**Work function, mean nearest-neighbour distance and density of states near the Fermi level in a set of films with (101) faces**

We list 8 films with (101) faces in the table below. Each row shows the work function, mean nearest-neighbour distance and density of states near the Fermi level of one crystal. These values were computed with LDA in SIESTA.

| crystal | crystal structure | film | work function (eV) | mean nearest-neighbour distance (Å) | DOS within 0.2 eV of the Fermi level (states/eV per atom) |
|---|---|---|---|---|---|
| BaRh2As2(101) | I4/mmm | 3.8 Å | 4.318 | 2.55 | 1.15 |
| PdPb2(101) | I4/mcm | 6.7 Å | 4.079 | 2.78 | 0.73 |
| CuO(101) | P4_2/mmc | 15.1 Å | 5.758 | 1.88 | 0.56 |
| AlNi(101) | CsCl type | 12.2 Å | 4.801 | 2.42 | 0.43 |
| ZnPd(101) | – | 9 Å, Zn at the surface | 4.762 | 2.53 | 0.32 |
| MgZnPd2(101) | – | 9 Å, Mg at the surface | 4.002 | 2.56 | 0.31 |
| ZnAuPd2(101) | – | 9 Å, Au at the surface | 5.559 | 2.54 | 0.28 |
| ZnHgPd2(101) | – | 9 Å, Hg at the surface | 4.607 | 2.56 | 0.27 |

The largest work function belongs to CuO(101). The smallest work function belongs to MgZnPd2(101). Crystals with a larger work function mostly have a smaller mean nearest-neighbour distance. PdPb2(101) and MgZnPd2(101) go against this tendency. The work function of PdPb2(101) is larger, at 4.079 eV against 4.002 eV. Yet its mean nearest-neighbour distance is larger, at 2.78 Å against 2.56 Å.